The density, density of states near the Fermi level and volume per atom in this table came from PBE calculations run in VASP 6.6.1, one for each of the 15 crystals that contain tantalum.

```
crystal      structure  density (g/cm³)  DOS within 0.2 eV of the Fermi level (states/eV per atom)  volume per atom (Å³)
TaNbMo2As4          Pm             9.21                                                      0.585                 17.25
Ta2Mo3CN4         P3m1            11.27                                                      0.435                 10.58
Ta2NbC3            P-6            11.10                                                      0.664                 12.24
HfTaNb2Si4        Pmmm             8.39                                                      0.450                 16.26
TaNb2N3         I4/mmm            10.46                                                      0.459                 10.81
TiTaSiC         P4/mmm             8.00                                                      0.449                 13.95
TaVN            P4/nmm            11.61                                                      0.490                 11.72
TaFePb2S6        Fm-3m             6.41                                                      0.609                 21.84
TaNb4P5           R-3m             7.22                                                      0.705                 16.27
CaTaPd4P4         C2/m             7.62                                                      0.255                 16.79
Ta2Si3Ge3C2       Imm2             7.03                                                      0.395                 16.26
TiTa3Si4         Pm-3m             8.60                                                      0.607                 16.96
Ta3VP4            Pmm2             9.69                                                      0.193                 15.37
TaNb4CN4          P3m1             9.33                                                      0.309                 11.05
TaNiSi2         Pmn2_1             9.14                                                      0.540                 13.43
```

Of all the crystals, TaVN had the highest density, 11.61 g/cm³, and TaFePb2S6 had the lowest density, 6.41 g/cm³. We saw volume per atom run against density in the main, so that a higher density usually went with a smaller volume per atom. One exception was TaNbMo2As4 against Ta2Si3Ge3C2. TaNbMo2As4 had the higher density (9.21 g/cm³ against 7.03 g/cm³), yet its volume per atom was larger, 17.25 Å³ against 16.26 Å³. We found that TaNbMo2As4 was denser than Ta2Si3Ge3C2 even though it had the larger volume per atom. The reason was that its atoms were heavier on average, 95.68 u against 68.81 u. The 4 crystals that contain nitrogen had a mean density of 10.67 g/cm³, compared with 8.40 g/cm³ for the others. The density alone did not settle the volume per atom. TaNbMo2As4 at 9.21 g/cm³ and TaNb4CN4 at 9.33 g/cm³ were close in density, yet their volumes per atom were 17.25 Å³ and 11.05 Å³.